**Gap between filled and empty levels and maximum atomic spin moment for a set of point defects in crystals that contain platinum**

VASP calculations at the HSE06 level gave the gap between filled and empty levels and maximum atomic spin moment of 10 point defects in crystals that contain platinum shown in the table. Before the calculations, the structures were relaxed using r2SCAN.

\begin{tabular}{lrrrr}
\hline
crystal & crystal structure & defect & gap between filled and empty levels (eV) & max. spin moment of an atom (μB) \\
\hline
Ti2GaPt2Sb & I-42d & V-doped, cell of 24 atoms & 1.09 & 1.810 \\
ScPtSb & half-Heusler & Sc-on-Sb antisite, cell of 24 atoms & 0.00 & 0.275 \\
Nb2FePtSn2 & I-42d & Nb vacancy, cell of 23 atoms & 0.00 & 2.641 \\
ZnPt3O6 & Cmmm & Pt vacancy (4-fold site), cell of 29 atoms & 0.00 & 0.474 \\
Cs2PtI6 & Fm-3m & I vacancy, cell of 35 atoms & 1.02 & 0.400 \\
PtTe2 & – & 7.14\% P, sheet & 0.49 & 0.219 \\
PtN2 & Pa-3 & Bi-doped, cell of 24 atoms & 0.28 & 0.101 \\
PtP2 & Pa-3 & P vacancy, cell of 23 atoms & 0.25 & 0.309 \\
PtS & P4\_2/mmc & Sn-doped, cell of 32 atoms & 0.45 & 0.309 \\
PtSn3SeS7 & R3m & As-doped, cell of 48 atoms & 0.87 & 0.300 \\
\hline
\end{tabular}

A clear trend of the maximum atomic spin moment with the gap between filled and empty levels is not found for these crystals.